For 8 sheets that contain antimony, the minimum direct gap, ionisation energy and electron affinity were calculated with r2SCAN+D4 using VASP, and the results are given below. Before these calculations, all structures had been relaxed with r2SCAN+D3(BJ).

| crystal | form | minimum direct gap (eV) | ionisation energy (eV) | electron affinity (eV) |
|---|---|---|---|---|
| BiSbTe3 | 2 layers | 0.730 | 5.048 | 4.32 |
| BiSbTe2Se | 2 layers | 0.744 | 5.136 | 4.42 |
| SbBr3 | 4 layers | 2.941 | 6.867 | 3.93 |
| BiSbTeSe2 | 2 layers | 0.924 | 5.624 | 4.70 |
| Sb2Se3 | 2 layers | 0.514 | 5.343 | 4.85 |
| BiSb5Te9 | single layer | 1.038 | 5.137 | 4.21 |
| Sb4Te3Se3 | 2 layers | 0.552 | 5.055 | 4.52 |
| InSbS | 2 layers | 1.825 | 5.443 | 3.65 |

In this table, the electron affinity tends to fall as the minimum direct gap rises. Compare BiSbTeSe2 and BiSbTe3: the minimum direct gap is 0.924 eV for BiSbTeSe2 and 0.730 eV for BiSbTe3, yet the electron affinity of BiSbTeSe2, 4.70 eV, is larger than that of BiSbTe3, 4.32 eV. Of all entries, Sb2Se3 has the largest electron affinity, 4.85 eV, and InSbS the smallest, 3.65 eV.